The maximum zone-centre phonon frequency without LO shift and bulk modulus of 11 crystals of four elements were calculated with MACE-MPA-0+D3(BJ). The program was MACE. The results are in the table.

```
crystal              max. phonon at Γ, no LO shift (cm⁻¹)  bulk modulus (GPa)
Mg2Al3GaO8 (Cm)                                    807.42              177.02
BaTaSbO6 (F-43m)                                   840.84              174.05
Ca2TiPtO6 (C2/m)                                   731.54              170.83
YGaIn2O6 (R3)                                      602.23              154.07
Sr2YFeO6 (Fm-3m)                                   665.32              125.09
LaGaB2O6 (R3)                                     1225.10              102.44
Li2AlGaO4 (Pc)                                     770.69               95.68
AlGa2SbAs2 (Imm2)                                  335.34               65.81
MgZnCd2Se4 (Cm)                                    277.38               49.06
Mg2Al2Te2S3 (P-3m1)                                546.00               39.86
Y2Bi2Te3Se3 (Cm)                                   201.86               35.82
```

Of all the crystals, LaGaB2O6 has the highest maximum zone-centre phonon frequency without LO shift. It is 1225.10 cm⁻¹. At the other end stands Y2Bi2Te3Se3, with 201.86 cm⁻¹. The bulk modulus and the maximum zone-centre phonon frequency without LO shift mostly rise together. A crystal with a higher bulk modulus usually has a higher maximum zone-centre phonon frequency without LO shift. The trend has exceptions. One is Ca2TiPtO6. Its bulk modulus is 170.83 GPa, above the 102.44 GPa of LaGaB2O6. But its maximum zone-centre phonon frequency without LO shift, 731.54 cm⁻¹, is lower than the 1225.10 cm⁻¹ of LaGaB2O6. 7 crystals in the table contain oxygen. Their mean maximum zone-centre phonon frequency without LO shift is 806.16 cm⁻¹. The other crystals have a mean maximum zone-centre phonon frequency without LO shift of 340.14 cm⁻¹.